For 7 crystals that contain hydrogen, the mean nearest-neighbour distance and formation energy given here were computed with PET-OMAD-S+D3(BJ), using UPET.

| crystal | mean nearest-neighbour distance (Å) | formation energy (eV/atom) |
|---|---|---|
| NaHS (R3m) | 1.746 | -0.796 |
| NaHS (P2_1/m) | 1.756 | -0.796 |
| NaHS (Pbcm) | 1.818 | -0.789 |
| Mg3ReH7 (P6_3/mmc) | 1.821 | -0.307 |
| NaHS (P4/nmm) | 1.831 | -0.760 |
| Sr3ReH7 (P6_3/mmc) | 2.013 | -0.497 |
| Ba3ReH7 (P6_3/mmc) | 2.078 | -0.423 |

Crystals with a higher formation energy tend to have a larger mean nearest-neighbour distance as well, though the trend is not strict. Compare Mg3ReH7 with Sr3ReH7. The former has the higher formation energy, -0.307 eV/atom against -0.497 eV/atom, but its mean nearest-neighbour distance is smaller, 1.821 Å against 2.013 Å. The 3 crystals that contain rhenium have a mean formation energy of -0.409 eV/atom, while the remaining ones average -0.785 eV/atom.